**Computed formation energy and volume per atom for a set of crystals that contain phosphorus**

Here we compare 11 crystals that contain phosphorus in terms of their formation energy and volume per atom. The values were computed with PBEsol, using GPAW. Only the mean atomic mass is not a calculated quantity here. It is determined by the chemical formula.

```
crystal     structure  mean atomic mass (u)  formation energy (eV/atom)  volume per atom (Å³)
La2Be3P4        P-6m2                 47.64                     -0.6443                  21.8
TaNb3As4P4         Cm                 73.60                     -0.6746                  16.7
Au2P3            C2/m                 97.37                     -0.1202                  18.8
FeP              Pnma                 43.41                     -0.7401                  11.1
Cu3Sb2P4        P-43m                 62.01                      0.3878                  20.8
TaNbAsP            Pm                 94.94                     -0.8734                  16.3
TaW2MoP4           Cm                 96.06                     -0.6870                  14.5
AlInAsP           R3m                 61.92                     -0.3188                  24.0
Al3AsP2        C222_1                 36.30                     -0.5261                  21.3
In4AsP3         P-4m2                 78.39                     -0.2124                  26.0
Nb4P4Se3S          C2                 63.71                     -0.8534                  16.7
```

As a rule, crystals with a larger volume per atom also tend to have a higher formation energy, though the tendency is not strict. One exception is La2Be3P4: its volume per atom of 21.8 Å³ is larger than that of Au2P3 (18.8 Å³), but its formation energy, -0.6443 eV/atom, is lower than the -0.1202 eV/atom of Au2P3.

The volume per atom spans a range from 11.1 Å³ for FeP to 26.0 Å³ for In4AsP3. For the 3 crystals that contain tantalum, the volume per atom averages 15.8 Å³. The other crystals in the table average 20.1 Å³.